**The maximum atomic spin moment and density of states near the Fermi level of films that contain nickel from calculation**

Below are the maximum atomic spin moment and density of states near the Fermi level of 11 films that contain nickel. They were calculated, not measured. The method was PBEsol, and the program was VASP. Each crystal structure was first relaxed with PBE. The present values were calculated afterwards.

| crystal | crystal structure | film | max. spin moment of an atom (μB) | DOS within 0.2 eV of the Fermi level (states/eV per atom) |
|---|---|---|---|---|
| NiRh2(001) | – | 12 Å, Ni at the surface | 0.688 | 1.687 |
| Ni2AuIr(110) | Pmmm | 6.5 Å | 0.706 | 1.610 |
| Ni2Au(100) | C2/m | 19.6 Å | 0.689 | 1.557 |
| FeNi(10-10) | R-3m | 5.8 Å | 2.904 | 1.184 |
| Fe2Ni(10-10) | P-3m1 | 7.0 Å | 2.802 | 0.944 |
| Ni2Au5Pd3(11-20) | – | 7 Å, Ni at the surface | 0.837 | 0.935 |
| Al3Ni2Pt2Ru3(11-20) | – | 8 Å, Ru at the surface | 0.002 | 0.801 |
| CdNiSe2(11-20) | R3m | 8.2 Å | 0.310 | 0.779 |
| CrNiTe2(11-20) | – | 8 Å, Te at the surface | 3.186 | 0.768 |
| MnNi2Ge2(001) | Cmcm | 9.9 Å | 3.230 | 0.609 |
| La2Ni2SiC3(010) | – | 9 Å, Si at the surface | 0.073 | 0.600 |

In this table, the density of states near the Fermi level does not follow the maximum atomic spin moment in any clear way. The 3 crystals that contain gold have a mean density of states near the Fermi level of 1.367 states/eV per atom. The others have a mean of 0.921 states/eV per atom. No crystal in the table exceeds the density of states near the Fermi level of NiRh2(001), which is 1.687 states/eV per atom. None falls below that of La2Ni2SiC3(010), which is 0.600 states/eV per atom.